Crystals of space group Pm that contain germanium compared by lattice parameter b, density and minimum optical phonon frequency

Below are 11 crystals of space group Pm that contain germanium with their lattice parameter b, density and minimum optical phonon frequency, all computed with SevenNet-l3i5 using SevenNet.

```
crystal      b (Å)  density (g/cm³)  min. optical phonon at Γ (cm⁻¹)
NiIr3Si3Ge   3.305             11.5                             71.1
PdPt3Si2Ge2  3.608             11.5                             23.0
PtRu3SiGe3   3.143             10.2                             73.8
Ni2Pd2SiGe3  3.466              8.0                             78.1
Pd4Si3Ge     3.515              7.8                             60.0
Ni3PdSi2Ge2  3.426              7.4                             90.9
CoNi3Si2Ge2  3.358              7.1                            121.1
Ni3RuSi3Ge   3.216              6.9                            126.6
CoNi3Si3Ge   3.269              6.6                            135.0
ZrHfGe2O8    3.692              6.3                             68.5
SiGeSn2O8    3.034              6.1                            120.6
```

In this table, a higher minimum optical phonon frequency usually comes with a smaller lattice parameter b. Not every pair fits. Although the minimum optical phonon frequency of CoNi3Si2Ge2 is higher than that of PtRu3SiGe3 (121.1 cm⁻¹, 73.8 cm⁻¹), its lattice parameter b, 3.358 Å, is larger than the 3.143 Å of PtRu3SiGe3. Averaged over the 4 crystals that contain palladium, the minimum optical phonon frequency is 63.0 cm⁻¹, against 102.4 cm⁻¹ for the rest. The minimum optical phonon frequency ranges from 23.0 cm⁻¹ for PdPt3Si2Ge2 to 135.0 cm⁻¹ for CoNi3Si3Ge.